### Computed shear modulus, band gap, bulk modulus and Debye temperature of crystals of space group I4_1/amd that contain germanium

The table below covers 6 crystals of space group I4_1/amd that contain germanium. Its columns give the shear modulus, band gap, bulk modulus and Debye temperature. None of these values was measured. They come from PBEsol calculations in VASP.

| crystal | shear modulus (GPa) | band gap (eV) | bulk modulus (GPa) | elastic Debye temperature (K) |
|---|---|---|---|---|
| GeO2 | 89.2 | 2.36 | 182.36 | 610.07 |
| HfGeO4 | 91.6 | 4.19 | 216.93 | 513.01 |
| Si2Ge | 58.8 | 0.35 | 85.51 | 496.29 |
| SiGe2 | 54.9 | 0.41 | 76.99 | 415.78 |
| Ge | 41.8 | 0.00 | 79.58 | 316.95 |
| Ge2Sn | 33.1 | 0.00 | 55.93 | 271.94 |

Compare the band gap with the shear modulus. On the whole, a larger band gap comes with a higher shear modulus. Compare SiGe2 with Si2Ge. The band gap is 0.41 eV for SiGe2 and 0.35 eV for Si2Ge. By the tendency, you would expect the opposite of what we find: the shear modulus of SiGe2 is lower, 54.9 GPa against 58.8 GPa.